Mean nearest-neighbour distance and density in crystals that contain hafnium

This table covers 10 crystals that contain hafnium. Its columns give the mean nearest-neighbour distance and density. The numbers come from PBE calculations run in the unnamed plane-wave code. The column with the mean atomic mass needs no calculation. You can get it from the formula alone.

```
crystal     structure  mean nearest-neighbour distance (Å)  density (g/cm³)  mean atomic mass (u)
HfSi5N8            Pm                                 1.76            4.390                    31
HfVCr4C4         C2/m                                 1.99            7.739                    49
HfGe3O8        I4/mmm                                 2.12            7.330                    44
BaSrZrHfO6       P2/m                                 2.23            6.713                    59
Hf3NbC4          R-3m                                 2.29           11.489                    85
HfSiS          P4/nmm                                 2.60            7.872                    80
Ca2ZrHfO6       Fm-3m                                 2.23            5.273                    45
HfTi2Mo3N6       P3m1                                 2.15            8.739                    54
HfTiPb2O6        I4mm                                 2.06            8.824                    74
HfTiSbP         P-3m1                                 2.60            8.094                    95
```

There is a tendency in the table. Crystals with a larger mean nearest-neighbour distance generally show a higher mean atomic mass. It holds for most crystals, but not necessarily for all. Not every crystal follows this trend. Compare Ca2ZrHfO6 with HfTiPb2O6. Ca2ZrHfO6 has the larger mean nearest-neighbour distance of the two, 2.23 Å against 2.06 Å. Yet its mean atomic mass is lower, 45 u against 74 u.